Band gap, lattice parameter a and density for a set of crystals of space group I-42m

For 10 crystals of space group I-42m, the band gap, lattice parameter a and density were calculated with r2SCAN+D3(BJ) using the unnamed plane-wave code. The values are given below. Unlike the other columns, the mean atomic mass is taken from the formula rather than from the calculations.

\begin{tabular}{lrrrr}
\hline
crystal & band gap (eV) & a (Å) & mean atomic mass (u) & density (g/cm³) \\
\hline
SrCaTi2O6 & 2.6 & 5.41 & 31.9 & 4.64 \\
MgCu2SiS4 & 2.2 & 5.37 & 38.5 & 3.50 \\
Ag2HgGeSe4 & 0.0 & 5.89 & 100.6 & 6.40 \\
Si3GeS8 & 1.6 & 4.79 & 34.4 & 2.71 \\
Zn2AlAgS4 & 2.5 & 5.51 & 49.2 & 4.07 \\
Al4GeSb2Te & 1.3 & 6.05 & 69.0 & 4.13 \\
Zn2GaCuS4 & 1.8 & 5.33 & 49.0 & 4.34 \\
Zn2InCuS4 & 1.3 & 5.43 & 54.7 & 4.53 \\
SiGe3S8 & 1.5 & 4.87 & 41.9 & 3.18 \\
KLaHf2O6 & 4.6 & 5.70 & 63.1 & 7.75 \\
\hline
\end{tabular}

A higher mean atomic mass mostly goes together with a larger lattice parameter a in this table. An exception is found for SiGe3S8 and SrCaTi2O6: SiGe3S8 has the higher mean atomic mass of the two (41.9 u against 31.9 u), yet its lattice parameter a is smaller (4.87 Å against 5.41 Å). Averaged over the 3 crystals that contain silicon, the lattice parameter a comes to 5.01 Å, while the other crystals give a mean of 5.62 Å. Of all entries, Al4GeSb2Te has the largest lattice parameter a, at 6.05 Å, while Si3GeS8 has the smallest lattice parameter a, at 4.79 Å.